## Lattice parameter a and density computed for a set of crystals with the Heusler structure that contain ruthenium

Below are the lattice parameter a and density of 8 crystals with the Heusler structure that contain ruthenium. They were calculated with UPET 0.3.1, using PET-MAD-S 1.6. The column for mean atomic mass was derived from the chemical formula, not calculated.

| crystal | mean atomic mass (u) | a (Å) | density (g/cm³) |
|---|---|---|---|
| Ru2SiGe | 75.7 | 5.9235 | 9.679 |
| LiGa2Ru | 61.9 | 6.0027 | 7.599 |
| AlCuRu2 | 73.2 | 5.9229 | 9.356 |
| NbAlRu2 | 80.5 | 6.1581 | 9.159 |
| ScTaRu2 | 107.0 | 6.3533 | 11.087 |
| LiCrRu2 | 65.3 | 5.7970 | 8.902 |
| TiRu2Si | 69.5 | 5.9619 | 8.716 |
| RuWMo2 | 119.2 | 6.2530 | 12.954 |

As a tendency, the lattice parameter a was larger for crystals with a higher mean atomic mass. AlCuRu2 and LiGa2Ru did not follow this tendency. AlCuRu2 had the higher mean atomic mass of the two (73.2 u against 61.9 u), but its lattice parameter a of 5.9229 Å was smaller than the 6.0027 Å of LiGa2Ru. At 6.3533 Å, ScTaRu2 showed the largest lattice parameter a of the table. LiCrRu2 showed the smallest lattice parameter a, at 5.7970 Å.